# Maximum zone-centre phonon frequency without LO shift, density, minimum direct gap and lattice parameter a of crystals with the cubic perovskite structure

This memo reports maximum zone-centre phonon frequency without LO shift, density, minimum direct gap and lattice parameter a for 8 crystals with the cubic perovskite structure. All values come from LDA calculations in VASP 6.6.1.

```
crystal,"max. phonon at Γ, no LO shift (cm⁻¹)",density (g/cm³),minimum direct gap (eV),a (Å)
CsCdF3,422,5.9,4.560,4.3933
SrHfO3,622,7.8,3.892,4.0644
SiPbO3,589,9.4,3.046,3.6801
NaTaO3,613,6.9,2.941,3.9248
PbZrO3,590,8.3,2.341,4.1141
CsCdCl3,261,4.3,2.301,5.1273
ScAlO3,914,4.3,2.250,3.5800
CsSnF3,136,5.2,1.045,4.6314
```

At 914 cm⁻¹, the maximum zone-centre phonon frequency without LO shift of ScAlO3 is the highest in the set. CsSnF3 has the lowest, 136 cm⁻¹. The maximum zone-centre phonon frequency without LO shift and the lattice parameter a mostly move in opposite directions across the table. Compare SrHfO3 and SiPbO3. The maximum zone-centre phonon frequency without LO shift of SrHfO3 is higher, 622 cm⁻¹ against 589 cm⁻¹, yet its lattice parameter a of 4.0644 Å is larger than the 3.6801 Å of SiPbO3. Averaged over the 5 crystals that contain oxygen, the maximum zone-centre phonon frequency without LO shift is 666 cm⁻¹. The other crystals average 273 cm⁻¹. LDA tends to give slightly smaller volumes than measured, and therefore slightly higher densities.